# Elastic constant C13 and density of states near the Fermi level of crystals that contain selenium

The table below gives the elastic constant C13 and density of states near the Fermi level for 9 crystals that contain selenium, all of them calculated with PBEsol in GPAW.

```
crystal    structure  C13 (GPa)  DOS within 0.2 eV of the Fermi level (states/eV per atom)
ZnHgTeSe         R3m       34.9                                                      0.504
ScSe       NiAs type       80.2                                                      0.687
Zn3TeSe2       P-3m1       50.3                                                      0.253
MgCu2SeS2      I-4m2       68.6                                                      0.587
MoSeO         P4/nmm       18.2                                                      0.564
NiSe       NiAs type      101.6                                                      0.633
MgCuSe2        P-6m2       28.6                                                      0.438
MgHgTeSe         R3m       27.8                                                      0.315
TaSe4         P4/mcc       14.2                                                      0.253
```

The calculated elastic constant C13 is lowest for TaSe4, with 14.2 GPa, and highest for NiSe, with 101.6 GPa. On the whole, the elastic constant C13 rises with the density of states near the Fermi level: where the density of states near the Fermi level is higher, the elastic constant C13 is mostly higher too. The trend breaks down for MoSeO relative to Zn3TeSe2. Its density of states near the Fermi level is higher, at 0.564 states/eV per atom against 0.253 states/eV per atom, but its elastic constant C13 is lower, at 18.2 GPa against 50.3 GPa.